## Lattice parameter a and elastic constant C44 in crystals of space group Pa-3 that contain selenium, computed values

We ran PET-OMAD-S calculations in UPET for 10 crystals of space group Pa-3 that contain selenium. The table shows the resulting lattice parameter a and elastic constant C44. The column with mean atomic mass is not a result of the calculations. It follows directly from the formula.

| crystal | a (Å) | mean atomic mass (u) | C44 (GPa) |
|---|---|---|---|
| HgSe2 | 6.69 | 119.5 | 16.11 |
| CdSe2 | 6.61 | 90.1 | 19.90 |
| ZnSe2 | 6.24 | 74.4 | 37.63 |
| CuSe2 | 6.04 | 73.8 | 28.61 |
| RhSe2 | 5.99 | 87.0 | 44.25 |
| OsSe2 | 5.93 | 116.1 | 84.25 |
| RuSe2 | 5.91 | 86.3 | 86.13 |
| NiSe2 | 5.83 | 72.2 | 43.20 |
| CoSe2 | 5.73 | 72.3 | 66.48 |
| FeSe2 | 5.69 | 71.3 | 93.81 |

As a rule, a larger lattice parameter a comes with a lower elastic constant C44. There may be exceptions. Not all crystals follow it. OsSe2 has a larger lattice parameter a than NiSe2, 5.93 Å versus 5.83 Å. Its elastic constant C44, however, is higher: 84.25 GPa versus 43.20 GPa.